For 9 films with (010) faces that contain antimony, the mean nearest-neighbour distance, work function, band gap and density of states near the Fermi level were calculated with PBEsol in the unnamed code. The values are collected in the following table.

| crystal | crystal structure | film | mean nearest-neighbour distance (Å) | work function (eV) | band gap (eV) | DOS within 0.2 eV of the Fermi level (states/eV per atom) |
|---|---|---|---|---|---|---|
| NiSb2(010) | Pnnm | 9.4 Å | 2.4815 | 4.59 | 0.000 | 0.531 |
| GaInSb2(010) | Cm | 11.4 Å | 2.8670 | 4.30 | 0.000 | 0.421 |
| In2AuSb3(010) | Imm2 | 14.0 Å | 2.7171 | 4.66 | 0.000 | 0.395 |
| V2SbTeS(010) | P2_1/m | 8.3 Å | 2.4049 | 4.55 | 0.000 | 0.971 |
| Fe2Sb3P(010) | – | 13 Å, P at the surface | 2.3838 | 4.68 | 0.000 | 0.584 |
| Y2AlRe2Sb(010) | Amm2 | 8.4 Å | 2.6732 | 4.13 | 0.000 | 0.598 |
| Co2SbAs(010) | Cm | 11.0 Å | 2.3373 | 4.92 | 0.000 | 0.729 |
| InAu3BiSb(010) | P2_1/m | 8.2 Å | 2.7786 | 4.07 | 0.000 | 0.343 |
| Y2Mn2AlSb(010) | Amm2 | 7.9 Å | 2.6244 | 3.44 | 0.000 | 0.851 |

A crystal with a larger mean nearest-neighbour distance usually has a lower density of states near the Fermi level, with some exceptions. Y2Mn2AlSb(010) and Fe2Sb3P(010) run against this tendency. Y2Mn2AlSb(010) has the larger mean nearest-neighbour distance of the two (2.6244 Å and 2.3838 Å), while its density of states near the Fermi level is higher (0.851 states/eV per atom and 0.584 states/eV per atom). V2SbTeS(010) and Co2SbAs(010) form a further exception: the larger mean nearest-neighbour distance belongs to V2SbTeS(010) (2.4049 Å compared with 2.3373 Å), yet its density of states near the Fermi level is higher (0.971 states/eV per atom compared with 0.729 states/eV per atom).